Exercise: comparing net spin moments per atom across crystals that contain platinum

The values in the table are not measured but calculated: net spin moments per atom for 10 crystals that contain platinum, obtained with PBE in CP2K 2026.2. These calculations start from structures that had already been relaxed with PBEsol. The mean atomic mass is not a result of the calculations. It follows directly from the chemical formula.

| crystal | structure | mean atomic mass (u) | net moment per atom (μB) |
|---|---|---|---|
| La4CuPtO8 | Cmmm | 67.3 | 0.000 |
| MnFeNi9Pt | P3m1 | 69.5 | 1.023 |
| MnFeNi5Pt | Imma | 74.9 | 1.250 |
| FeNi6Pt | Fm-3m | 75.4 | 0.876 |
| Al5Co2Pt3 | Cmmm | 83.8 | 0.164 |
| Ti2CoCu2Pt2Ru | Pmmm | 96.6 | 0.000 |
| Cd6PtRuC2 | P4/mmm | 99.5 | 0.101 |
| Fe2PtRu | P4/mmm | 102.0 | 1.575 |
| MnInNiPt | F-43m | 105.9 | 1.076 |
| MnPt | P4/mmm | 125.0 | 0.000 |

Knowing the mean atomic mass of a crystal here tells us little about its net spin moment per atom. A mean net spin moment per atom of 1.181 μB is found for the 4 crystals that contain iron, and one of 0.224 μB for the rest.